## Poisson's ratio, density and shear modulus of crystals that contain gold

The table lists Poisson's ratio, density and shear modulus for 6 crystals that contain gold, calculated with r2SCAN in GPAW.

```
crystal,structure,Poisson's ratio,density (g/cm³),shear modulus (GPa)
AuPt3,Cu3Au type,0.40,20.3,53.0
CuAu3,Cu3Au type,0.41,16.6,30.1
AuPt,CsCl type,0.43,19.6,29.5
GaAuHg2Te4,I-4,0.34,7.5,16.6
NaAuTe,P6_3/mmc,0.34,7.2,12.8
Au2Se,Pn-3m,0.48,9.2,2.4
```

Of all entries, AuPt3 has the highest density and NaAuTe the lowest density, at 20.3 g/cm³ and 7.2 g/cm³. In most cases a crystal with a higher density also has a higher shear modulus. AuPt is an exception: its density is higher than that of CuAu3 (19.6 g/cm³ against 16.6 g/cm³), yet its shear modulus is lower (29.5 GPa against 30.1 GPa).